**Effective electron mass and mean nearest-neighbour distance across crystals of space group R3m**

This table holds effective electron mass and mean nearest-neighbour distance for 13 crystals of space group R3m, all calculated in SIESTA at the LDA level.

| crystal | electron mass (mₑ) | mean nearest-neighbour distance (Å) |
|---|---|---|
| BaSrTi2O6 | 0.57 | 2.084 |
| BN | 0.48 | 1.447 |
| B2CS | 0.36 | 1.685 |
| Sc2AlGa2N5 | 0.34 | 2.115 |
| MgAlInO4 | 0.32 | 1.930 |
| ZnAlGa3CdO8 | 0.25 | 1.951 |
| Sb2TeS2 | 0.17 | 2.829 |
| Zn4CdSe2S3 | 0.14 | 2.357 |
| Mg6HgTe7 | 0.12 | 2.777 |
| GeSb2Te2Se2 | 0.12 | 2.868 |
| MgHgS2 | 0.10 | 2.460 |
| Al2In3As3P2 | 0.06 | 2.479 |
| ZnCd3Te3Se | 0.06 | 2.660 |

For the 3 crystals that contain oxygen, the mean effective electron mass comes to 0.38 mₑ. The other crystals give 0.20 mₑ. Crystals with a larger effective electron mass mostly have a smaller mean nearest-neighbour distance. An exception: Sb2TeS2 has a larger effective electron mass than MgHgS2 (0.17 mₑ, 0.10 mₑ), while its mean nearest-neighbour distance of 2.829 Å is larger than the 2.460 Å of MgHgS2. A further case runs against the trend. Al2In3As3P2 has an effective electron mass of 0.06 mₑ and a mean nearest-neighbour distance of 2.479 Å, while GeSb2Te2Se2 has 0.12 mₑ and 2.868 Å, so GeSb2Te2Se2 has the larger effective electron mass of the two, yet its mean nearest-neighbour distance is larger.